## Crystals of space group Pmm2 that contain carbon: densities of states near the Fermi level

This entry covers 6 crystals of space group Pmm2 that contain carbon. Their densities of states near the Fermi level come from revTPSS calculations run in VASP 6.6.1. The crystal structures were relaxed with PBE before these calculations. The column for the mean atomic mass is taken from the formula rather than from the calculations.

| crystal | DOS within 0.2 eV of the Fermi level (states/eV per atom) | mean atomic mass (u) |
|---|---|---|
| SnGeSiC | 0.28 | 58 |
| RePC | 0.33 | 76 |
| MnPC | 0.42 | 33 |
| RuPC | 0.44 | 48 |
| MoPC | 0.49 | 46 |
| HfSiSnC | 0.72 | 84 |

Sorting the crystals by density of states near the Fermi level does not bring any clear order into the mean atomic mass. Of all the crystals listed, HfSiSnC comes out with the highest density of states near the Fermi level (0.72 states/eV per atom), while SnGeSiC has the lowest (0.28 states/eV per atom).